Calculated values for crystals of space group Cmmm that contain oxygen, volume per atom, maximum atomic spin moment and band gap on the k-point mesh

For 16 crystals of space group Cmmm that contain oxygen we calculated the volume per atom, maximum atomic spin moment and band gap on the k-point mesh with PBE+U, using VASP. The results are collected in the table below. Gaps under 0.1 eV are given as zero. The mean atomic mass follows from the formula, so it does not depend on the method used.

```
crystal       volume per atom (Å³)  mean atomic mass (u)  max. spin moment of an atom (μB)  gap on the k-point mesh (eV)
NaLa4CoO8                    13.94                    55                              1.83                          2.08
Sr4NiMoO8                    14.20                    45                              1.78                          1.68
LiLa4VO8                     13.56                    53                              1.79                          1.12
MnFe2O3                      10.93                    36                              4.61                          0.66
Gd4CoCuO8                    12.67                    63                              6.85                          0.61
Ca2CrCu2O5                   12.50                    34                              3.51                          0.51
Sr2MnCu2O5                   14.17                    44                              4.36                          0.40
Ba2NiCu2O5                   15.35                    54                              1.62                          0.33
Rb2CrW5O18                   14.34                    55                              2.11                          0.17
Ba2La2Mn4O11                 13.35                    50                              3.88                          0.14
Ba3Sr2Cr5O15                 12.23                    43                              2.22                          0.00
Ba2VCu2O5                    15.85                    53                              1.52                          0.00
NiIrO4                       10.81                    52                              1.71                          0.00
Sr4VOsO8                     13.96                    51                              1.20                          0.00
CoIr3O6                      11.52                    73                              2.70                          0.00
VMn3O6                       11.11                    31                              4.11                          0.00
```

Group the rows into the 3 crystals that contain lanthanum and the rest. The first group has a mean band gap on the k-point mesh of 1.11 eV, the second a mean of 0.34 eV. Comparing the maximum atomic spin moment column with the band gap on the k-point mesh column, we find no clear pattern between the two.